## Minimum direct gaps of crystals of space group P4/mmm

Calculated values (PBEsol, CP2K) of the minimum direct gaps for 7 crystals of space group P4/mmm follow. All calculations use structures relaxed earlier with r2SCAN. The mean atomic mass is not a calculated result. It follows from the formula.

```
crystal     minimum direct gap (eV)  mean atomic mass (u)
HfTiO4                          1.4                    48
ZrHfGe2O6                       1.4                    51
Ti2SnPbO6                       1.2                    52
ZrHfO4                          3.4                    56
Ba3TiSn2O9                      1.5                    56
SrCaHf2O6                       4.1                    58
SrHf2PbO6                       3.4                    75
```

Minimum direct gap ranges from 1.2 eV for Ti2SnPbO6 to 4.1 eV for SrCaHf2O6. On the whole, sorting by mean atomic mass also sorts by minimum direct gap, with some departures.

Ti2SnPbO6 goes against this: its mean atomic mass is higher than that of HfTiO4 (52 u against 48 u), yet its minimum direct gap is smaller (1.2 eV against 1.4 eV). Averaged over the 3 crystals that contain titanium, the minimum direct gap is 1.4 eV. For the remaining crystals it is 3.1 eV.